### Table of band gap and effective electron mass for crystals of space group P3m1 that contain oxygen

Below are 8 crystals of space group P3m1 that contain oxygen. For each, the table gives band gap and effective electron mass as calculated with r2SCAN in VASP. Geometries were not relaxed here. They were taken from a relaxation with PBE.

\begin{tabular}{lrr}
\hline
crystal & band gap (eV) & electron mass (mₑ) \\
\hline
LaLuO3 & 4.63 & 1.2 \\
LaScO3 & 3.91 & 1.0 \\
GdScO3 & 3.87 & 1.0 \\
Ba2SrTi3O9 & 2.77 & 1.4 \\
LuBiO3 & 2.35 & 0.4 \\
MgGeO2 & 1.65 & 0.6 \\
YGaO3 & 1.60 & 0.3 \\
MgZn3O4 & 1.54 & 0.2 \\
\hline
\end{tabular}

For band gap, the top value is 4.63 eV, for LaLuO3. The bottom value is 1.54 eV, for MgZn3O4. A larger band gap mostly goes with a larger effective electron mass in this table. LaScO3 goes against this: its band gap is larger than that of Ba2SrTi3O9 (3.91 eV against 2.77 eV), yet its effective electron mass is smaller (1.0 mₑ against 1.4 mₑ).